Each of the 10 hafnium-doped crystals that contain nitrogen in this table has its substitution energy and density of states near the Fermi level from a PBEsol calculation run in Quantum ESPRESSO 7.5.

```
crystal   crystal structure                      defect  substitution energy (eV)  DOS within 0.4 eV of the Fermi level (states/eV per atom)
InN               rock salt  Hf-doped, cell of 32 atoms                     −3.77                                                       0.06
ScN               rock salt  Hf-doped, cell of 32 atoms                     −0.72                                                       0.07
Ta2NbN3                  P3  Hf-doped, cell of 36 atoms                     −0.87                                                       0.09
Zr3CN2                P-3m1  Hf-doped, cell of 24 atoms                     −0.07                                                       0.30
ZrN               rock salt  Hf-doped, cell of 32 atoms                     −0.01                                                       0.31
Ti3CN2                P-3m1  Hf-doped, cell of 24 atoms                      0.30                                                       0.36
Zr2Ti3N5               R-3m  Hf-doped, cell of 40 atoms                     −0.06                                                       0.37
ZrTi3N4               Pm-3m  Hf-doped, cell of 32 atoms                     −0.28                                                       0.41
TiVCN                   R3m  Hf-doped, cell of 28 atoms                      0.39                                                       0.42
Zr2N               P4_2/mnm  Hf-doped, cell of 24 atoms                      0.03                                                       0.50
```

- Of all the crystals listed, Hf-doped Zr2N has the highest density of states near the Fermi level (0.50 states/eV per atom) and Hf-doped InN the lowest density of states near the Fermi level (0.06 states/eV per atom).
- A higher density of states near the Fermi level generally goes with a higher substitution energy here, although individual crystals may not follow it.
- The rule does not hold for every pair. Hf-doped ZrTi3N4 has a higher density of states near the Fermi level than Hf-doped ZrN (0.41 states/eV per atom against 0.31 states/eV per atom), yet a lower substitution energy (−0.28 eV against −0.01 eV).

Each defect is neutral, and any atom added or removed is taken from or given to the pure element.